For 10 crystals of space group Cm, the volume per atom and density given here were obtained from r2SCAN calculations carried out with VASP 6.6.1. The mean atomic mass listed in the table is not a result of the calculations but follows directly from the chemical formula.

```
crystal    volume per atom (Å³)  mean atomic mass (u)  density (g/cm³)
Hg7Te5SeS                  33.2                 153.8              7.7
Au4AsP5                    19.6                 101.8              8.6
TaNb3As4                   17.5                  94.9              9.0
NbMoAs4                    17.6                  81.4              7.7
ZrHfSi3Ge                  16.8                  71.1              7.0
Al5Cu3Ag2                  15.2                  54.1              5.9
ScGaIn2O6                  12.9                  44.0              5.7
Zn3CuO4                    11.8                  40.5              5.7
Al2AsP                     21.6                  40.0              3.1
Na4SeS5                    21.6                  33.1              2.5
```

The values give no clear sign that the volume per atom depends on the mean atomic mass here. Of all the crystals in the table, Hg7Te5SeS shows the largest volume per atom (33.2 Å³) and Zn3CuO4 the smallest (11.8 Å³). Zn3CuO4 and Al2AsP have nearly the same mean atomic mass, 40.5 u and 40.0 u, but clearly different values of the volume per atom, 11.8 Å³ and 21.6 Å³.